**Formation energy, mean nearest-neighbour distance and density of crystals of two elements**

Calculations with PET-OMat-S in UPET give the formation energy, mean nearest-neighbour distance and density of the 8 crystals of two elements shown in the table. The mean atomic mass column is derived from the formula of each crystal, not calculated.

```
crystal              mean atomic mass (u)  formation energy (eV/atom)  mean nearest-neighbour distance (Å)  density (g/cm³)
WGe (P2_13)                        128.24                       0.116                                2.518           13.576
Co3Pd (P4/mmm)                      70.80                       0.049                                2.500            9.732
Ni3Pd5 (Cmm2)                       88.52                       0.029                                2.613           10.677
MoN (rock salt)                     54.98                      −0.125                                2.170            8.935
TaRu3 (P6_3/mmc)                   121.04                      −0.172                                2.733           13.569
Zr2Ni (I4/mcm)                      80.38                      −0.327                                2.715            7.234
LaIr2 (cubic Laves)                174.45                      −0.727                                2.893           15.002
NaCl (rock salt)                    29.22                      −1.955                                2.847            2.102
```

In general, the larger the mean nearest-neighbour distance, the lower the formation energy, although the trend is not strict. The trend does not hold for every pair. WGe has the larger mean nearest-neighbour distance (2.518 Å against 2.170 Å), yet its formation energy is higher than that of MoN (0.116 eV/atom against −0.125 eV/atom). Of all entries, WGe has the highest formation energy (0.116 eV/atom) and NaCl the lowest (−1.955 eV/atom).